# Calculated maximum shift of a host atom, defect formation energy and outward shift of the neighbours for point defects in crystals that contain bismuth

UPET was used with PET-OMat-S for all entries. The table holds maximum shift of a host atom, defect formation energy and outward shift of the neighbours. It covers 21 point defects in crystals that contain bismuth.

```
crystal	crystal structure	defect	max. shift of a host atom (Å)	defect formation energy (eV)	mean outward shift of neighbours (Å)
Pd2BiSb	P-6m2	Sb vacancy, cell of 31 atoms	0.156	1.53	0.15
Al3GaBiAs3	R3m	Ga vacancy, cell of 31 atoms	0.273	2.62	-0.17
Au2Bi	cubic Laves	Bi vacancy, cell of 23 atoms	0.058	0.77	-0.03
Li4InAg2Bi	R3m	Li-on-Ag antisite (next to 1 Bi, 3 In and 10 Li), cell of 32 atoms	0.063	0.00	0.02
GaIn2BiO6	R3	In vacancy (site 1 of 2), cell of 29 atoms	0.460	5.38	0.19
Bi2Sb2Te3Se3	–	Te-on-Se antisite (next to 3 Bi and 3 Sb), sheet, cell of 20 atoms	0.158	0.35	0.09
Lu2AgIrBi2	R3m	Ir vacancy, cell of 23 atoms	0.178	1.13	-0.04
Ag3BiTe4	C2/m	Bi-on-Ag antisite (site 2 of 2), cell of 24 atoms	0.398	-0.24	0.11
SrBi2Te4	–	Te vacancy (6-fold site), sheet, cell of 27 atoms	0.367	2.44	-0.06
InBi2SbTe6	–	Sb-on-Te antisite (next to 2 Bi and 1 Sb), sheet, cell of 20 atoms	0.838	1.02	-0.18
PbBi2Se4	–	Bi vacancy, sheet, cell of 27 atoms	1.026	2.01	0.27
AlNi6Bi	P4/mmm	Al vacancy, cell of 31 atoms	0.104	3.63	-0.05
PtBi2	Pa-3	Bi vacancy, cell of 23 atoms	0.365	1.40	-0.02
Bi3SbTe6	–	Bi vacancy (site 3 of 3), sheet, cell of 19 atoms	2.142	1.78	0.10
KBi2	cubic Laves	K-on-Bi antisite, cell of 24 atoms	0.130	1.00	0.08
Na6TlBi	R-3m	Tl vacancy, cell of 31 atoms	0.183	0.48	0.01
LaPtBi	half-Heusler	Pt-on-Bi antisite, cell of 24 atoms	0.129	1.40	0.13
BaAgBi	P6_3/mmc	Ag vacancy, cell of 23 atoms	0.073	0.20	-0.07
AlWBi	I4mm	W vacancy, cell of 26 atoms	0.163	-0.33	0.01
BiSbTe3	–	Te-on-Bi antisite, sheet, cell of 20 atoms	0.100	1.06	-0.08
GaBBi2	P3m1	B vacancy, cell of 35 atoms	0.454	-2.00	-0.11
```

The top value of the outward shift of the neighbours belongs to the Bi vacancy in PbBi2Se4: 0.27 Å. The bottom value belongs to the Sb-on-Te antisite in InBi2SbTe6: -0.18 Å. There is no clear trend between the defect formation energy and the outward shift of the neighbours. High and low values are mixed.